Table of defect formation energy, maximum shift of a host atom and outward shift of the neighbours for point defects in crystals that contain germanium

I used SevenNet 0.13.0 with SevenNet-0+D3(BJ) to calculate the defect formation energy, maximum shift of a host atom and outward shift of the neighbours of 16 point defects in crystals that contain germanium, and the table lists the results.

| crystal | crystal structure | defect | defect formation energy (eV) | max. shift of a host atom (Å) | mean outward shift of neighbours (Å) |
|---|---|---|---|---|---|
| ZrHfGe2O8 | I-4 | Hf-on-Ge antisite (site 1 of 2), cell of 24 atoms | -4.90 | 0.2 | 0.18 |
| TiGeO4 | I4_1/a | Ti-on-Ge antisite, cell of 24 atoms | -4.09 | 0.1 | 0.07 |
| GeSnSe3S | P3m1 | Sn-on-Ge antisite, cell of 24 atoms | -0.47 | 0.1 | 0.10 |
| ZnGeAs2 | I-42d | As-on-Ge antisite, cell of 32 atoms | 0.40 | 0.0 | 0.01 |
| Si7Ge8Sn | F-43m | Sn-on-Ge antisite (next to 3 Si and 1 Sn), cell of 32 atoms | 0.51 | 0.1 | 0.12 |
| Ge2CO2 | I-4m2 | Ge-on-C antisite, −0.5% biaxial strain in the (001) plane, cell of 25 atoms | 0.90 | 0.6 | 0.53 |
| GeO2 | P4_2/mnm | O vacancy, cell of 23 atoms | 2.42 | 0.1 | -0.03 |
| GeS2 | Ibam | S-on-Ge antisite, −2.4% biaxial strain in the (001) plane, cell of 36 atoms | 3.13 | 0.1 | -0.11 |
| GeSn3O8 | Pmmm | O vacancy (site 1 of 4), cell of 23 atoms | 3.94 | 0.7 | -0.07 |
| K4PtGeF12 | P-3m1 | K vacancy (site 2 of 2), cell of 35 atoms | 5.57 | 0.2 | 0.05 |
| Si3GeO8 | Cmmm | O vacancy (site 3 of 3), cell of 23 atoms | 7.14 | 0.2 | -0.01 |
| Hf2SiGeO8 | I-4 | Ge-on-Hf antisite (site 1 of 2), cell of 24 atoms | 7.68 | 0.2 | -0.04 |
| Si2Ge3SnN8 | Pm | Ge vacancy (site 2 of 3), cell of 27 atoms | 8.75 | 0.2 | 0.01 |
| SiGe3N4O2 | P1 | Ge vacancy (site 1 of 3), cell of 29 atoms | 9.75 | 0.2 | -0.02 |
| Ba2ZnGe2O7 | P-42_1m | Ba vacancy, cell of 23 atoms | 9.87 | 0.4 | 0.18 |
| Si2GeSnO8 | Cmmm | Si vacancy, cell of 23 atoms | 14.10 | 0.3 | 0.15 |

Across this set, the outward shift of the neighbours gives no reliable indication of the maximum shift of a host atom. The outward shift of the neighbours is largest for the Ge-on-C antisite in Ge2CO2 and smallest for the S-on-Ge antisite in GeS2, with values of 0.53 Å and -0.11 Å. The defects are neutral, and their energies refer to atoms exchanged with the pure elements.